Computed minimum direct gaps across crystals that contain magnesium

The following values of minimum direct gaps were calculated for 16 crystals that contain magnesium with B3LYP, using VASP. The calculations used structures previously relaxed with PBEsol. The column of mean atomic mass follows from composition alone.

| crystal | structure | mean atomic mass (u) | minimum direct gap (eV) |
|---|---|---|---|
| MgHg2Te3 | P3m1 | 135 | 0.915 |
| MgGaSe2I | P2/m | 76 | 1.803 |
| Mg2Zn2Te3Se | Pm | 80 | 2.130 |
| MgZn4Cd3O8 | Pm | 47 | 2.207 |
| Mg2ZrSnO6 | Fm-3m | 35 | 2.690 |
| SrMg2N2 | P-3m1 | 33 | 3.545 |
| MgSc2GeO6 | P4/mmm | 28 | 3.747 |
| MgTe | wurtzite | 76 | 3.763 |
| CaMg2N2 | P-3m1 | 23 | 3.892 |
| Y2MgGeO6 | P4/mmm | 37 | 4.959 |
| MgS | P6_3mc | 28 | 5.013 |
| MgGa2O4 | spinel | 33 | 5.429 |
| Mg2GeO4 | I-42d | 26 | 5.493 |
| Mg2TiO4 | I-42d | 23 | 6.494 |
| MgO | rock salt | 20 | 6.941 |
| CsMgCl3 | R-3m | 53 | 7.042 |

Across the table, the minimum direct gap generally falls as the mean atomic mass rises. CsMgCl3 and CaMg2N2 run against this tendency: CsMgCl3 has the higher mean atomic mass (53 u against 23 u), yet its minimum direct gap is larger (7.042 eV against 3.892 eV). Averaged over the 3 crystals that contain tellurium, the minimum direct gap is 2.269 eV, against 4.558 eV for the rest.